This table collects calculated defect formation energy, outward shift of the neighbours and gap between filled and empty levels for 6 point defects in crystals that contain silicon. All values come from PBE calculations carried out in Quantum ESPRESSO.

| crystal | crystal structure | defect | defect formation energy (eV) | mean outward shift of neighbours (Å) | gap between filled and empty levels (eV) |
|---|---|---|---|---|---|
| Si3Ge3N8 | Pm | N vacancy (site 6 of 8), cell of 27 atoms | 2.9 | -0.1 | 0.0 |
| Si3Ge4Sn | R3m | Ge vacancy (site 8 of 8), cell of 47 atoms | 0.1 | -0.5 | 0.0 |
| SiGe5N8 | F-43m | N vacancy (next to 3 Ge and 1 Si), cell of 27 atoms | 3.0 | 0.0 | 0.0 |
| SiC | P6_3mc | Si vacancy (site 2 of 3), cell of 47 atoms | 6.9 | 0.3 | 0.4 |
| Zr2HfSiO8 | Cmm2 | O vacancy (site 2 of 4), cell of 23 atoms | 6.4 | 0.0 | 0.2 |
| Si5GeN8 | R-3m | Ge-on-Si antisite (6-fold site), cell of 28 atoms | 2.8 | 0.1 | 2.2 |

There is a general tendency for the outward shift of the neighbours to be larger in crystals with a larger gap between filled and empty levels. The tendency does not hold for the Ge-on-Si antisite in Si5GeN8 and the Si vacancy in SiC. With a gap between filled and empty levels of 2.2 eV, the Ge-on-Si antisite in Si5GeN8 exceeds the Si vacancy in SiC (0.4 eV), while its outward shift of the neighbours of 0.1 Å is smaller than the 0.3 Å of the Si vacancy in SiC.